The table lists the density and mean nearest-neighbour distance of 8 crystals of space group Cm that contain carbon, calculated with r2SCAN in VASP. The mean atomic mass was not a result of the calculations but followed from the chemical formula.

```json
[
  {"crystal": "YScC3N6", "density (g/cm³)": 3.2, "mean atomic mass (u)": 23.1, "mean nearest-neighbour distance (Å)": 1.41},
  {"crystal": "Si7GeC6", "density (g/cm³)": 3.3, "mean atomic mass (u)": 24.4, "mean nearest-neighbour distance (Å)": 1.85},
  {"crystal": "ZrSi5Ge4C2", "density (g/cm³)": 4.2, "mean atomic mass (u)": 45.5, "mean nearest-neighbour distance (Å)": 2.13},
  {"crystal": "Si4Ge3Sn2C3", "density (g/cm³)": 4.9, "mean atomic mass (u)": 50.3, "mean nearest-neighbour distance (Å)": 2.09},
  {"crystal": "Ge4SnC", "density (g/cm³)": 5.6, "mean atomic mass (u)": 70.2, "mean nearest-neighbour distance (Å)": 2.27},
  {"crystal": "TaNb2P2C", "density (g/cm³)": 8.3, "mean atomic mass (u)": 73.5, "mean nearest-neighbour distance (Å)": 2.35},
  {"crystal": "Ta2CrW3C6", "density (g/cm³)": 13.7, "mean atomic mass (u)": 86.5, "mean nearest-neighbour distance (Å)": 2.17},
  {"crystal": "Zr2Hf4CS5", "density (g/cm³)": 8.8, "mean atomic mass (u)": 89.1, "mean nearest-neighbour distance (Å)": 2.44}
]
```

The mean nearest-neighbour distance ranged from 1.41 Å for YScC3N6 to 2.44 Å for Zr2Hf4CS5. The data showed a general tendency for the mean atomic mass to be higher where the mean nearest-neighbour distance was larger. The tendency did not hold for ZrSi5Ge4C2 compared with Si4Ge3Sn2C3: with a larger mean nearest-neighbour distance (2.13 Å against 2.09 Å), ZrSi5Ge4C2 had a lower mean atomic mass, 45.5 u against 50.3 u. For ZrSi5Ge4C2 and Ta2CrW3C6, the mean nearest-neighbour distance was almost equal (2.13 Å against 2.17 Å), whereas the mean atomic mass differed clearly (45.5 u against 86.5 u).